Using PBE+D3(BJ) in GPAW, we calculated the minimum direct gaps of 12 crystals that contain phosphorus, and the results are collected in the table below. The crystal structures had already been relaxed with PBEsol before these calculations were made. The mean atomic mass needs no calculation of this kind, as it follows from the formula alone.

```
crystal,structure,minimum direct gap (eV),mean atomic mass (u)
Ga8SbAs6P,Pmm2,0.43,72.50
GaB4P5,Cm,0.71,26.78
Zn3P2O8,P2_1/c,3.81,29.70
In3AsP2,P3m1,0.26,80.22
In5As2P3,Cm,0.23,81.69
NaZnP,P6_3mc,0.70,39.78
GaInP2,R3m,0.78,61.62
GaInAsP,Pmm2,0.37,72.61
Al3AsP2,Imm2,1.57,36.30
NaSnP,P6_3mc,1.27,57.56
Al2In2SbP3,Cmm2,0.44,62.29
In3AsP2,Imm2,0.30,80.22
```

The minimum direct gap and the mean atomic mass pull in opposite directions for most of these crystals, a larger minimum direct gap generally coming with a lower mean atomic mass. One pair that breaks the pattern is GaInP2 and NaZnP. Although GaInP2 has a larger minimum direct gap (0.78 eV, compared with 0.70 eV for NaZnP), its mean atomic mass is higher (61.62 u, compared with 39.78 u). Those 6 crystals that contain indium come out at 0.40 eV for the mean minimum direct gap, and the remaining crystals at 1.42 eV. The minimum direct gap spans the range from 0.23 eV for In5As2P3 to 3.81 eV for Zn3P2O8.